### Crystals that contain selenium: computed elastic constant C33 and minimum optical phonon frequency

MACE-MPA-0 calculations with MACE 0.3.16 were performed for 7 crystals that contain selenium, and the resulting elastic constant C33 and minimum optical phonon frequency are given in the table.

```
crystal     structure  C33 (GPa)  min. optical phonon at Γ (cm⁻¹)
MgSiSeC           R3m        114                            97.45
Zr2MnCoSe2        R3m        210                            79.40
MgHgTeSe          R3m         63                            38.47
TlCuSe2         P-4m2         53                            35.76
Mg2Mn4SeS5       P3m1         62                            33.71
Pb7Se5S2         R-3m         64                            20.27
CdPbSe2          P3m1         51                            13.36
```

The upper end of the elastic constant C33 range is occupied by Zr2MnCoSe2 (210 GPa) and the lower end by CdPbSe2 (51 GPa). A broad positive correlation between minimum optical phonon frequency and elastic constant C33 is observed, with a higher minimum optical phonon frequency mostly going together with a higher elastic constant C33. One counterexample is found in TlCuSe2, whose minimum optical phonon frequency is higher than that of Pb7Se5S2 (35.76 cm⁻¹ against 20.27 cm⁻¹) while its elastic constant C33 is lower (53 GPa against 64 GPa). Whether all of these crystals can be synthesised is not established by calculations of this kind, and some are known only in theory.